For 6 crystals that contain nickel, the volume per atom and density were computed at the PET-OMAD-S level with UPET 0.3.1. The table gives the results. The mean atomic mass column is computed from the chemical formula alone.

```
crystal            mean atomic mass (u)  volume per atom (Å³)  density (g/cm³)
Al3CoNi2 (P4/mmm)                  42.9                  11.6             6.15
NiSi (Pnma)                        43.4                  11.8             6.09
NiCu9Pt2 (P4/mmm)                  85.1                  11.9            11.87
Co3NiSi8 (Pmmm)                    38.3                  12.6             5.07
In4Ni3Ag (Im-3m)                   92.9                  16.0             9.64
Sc3NiPt2 (P-3m1)                   97.3                  16.7             9.68
```

The table shows a tendency for the mean atomic mass to rise along with the volume per atom. Co3NiSi8 and NiSi go against this tendency. Co3NiSi8 has the larger volume per atom (12.6 Å³ against 11.8 Å³), yet its mean atomic mass, 38.3 u, is lower than that of NiSi, 43.4 u. The volume per atom barely separates NiSi (11.8 Å³) from NiCu9Pt2 (11.9 Å³), while the mean atomic mass does: 43.4 u against 85.1 u. Sc3NiPt2 reaches the largest volume per atom in the table (16.7 Å³), while Al3CoNi2 has the smallest (11.6 Å³).